### On the density of states near the Fermi level and maximum atomic spin moment of point defects in crystals that contain iron

What follows is a table of 8 point defects in crystals that contain iron together with their density of states near the Fermi level and maximum atomic spin moment. The values are not measured but calculated, using HSE06 as implemented in the unnamed code. It should be said that the structures were not relaxed in these calculations but had been relaxed beforehand with r2SCAN.

| crystal | crystal structure | defect | DOS within 0.4 eV of the Fermi level (states/eV per atom) | max. spin moment of an atom (μB) |
|---|---|---|---|---|
| BaFeO3 | P6_3/mmc | Ru-doped, cell of 30 atoms | 0.13 | 4.11 |
| FeIr4 | I4/m | Zn-doped, cell of 30 atoms | 0.53 | 3.63 |
| FeNi3 | Cu3Au type | Pd-doped, cell of 32 atoms | 0.26 | 3.49 |
| FeCo2Si | Heusler | Ni-doped, cell of 32 atoms | 0.11 | 3.36 |
| Fe | fcc | Pt-doped, cell of 27 atoms | 0.54 | 3.16 |
| ZrFe4P2 | P4_2/mnm | Fe vacancy, cell of 27 atoms | 0.34 | 2.96 |
| Fe6Ge2B | P-62m | Sb-doped, cell of 27 atoms | 0.34 | 2.90 |
| FeGe2 | I4/mcm | Sb-doped, cell of 24 atoms | 0.24 | 2.63 |

As far as this set of crystals is concerned, the maximum atomic spin moment gives no clear indication of the density of states near the Fermi level. Of the crystals listed, Ru-doped BaFeO3 has the largest maximum atomic spin moment, 4.11 μB, and Sb-doped FeGe2 the smallest, at 2.63 μB.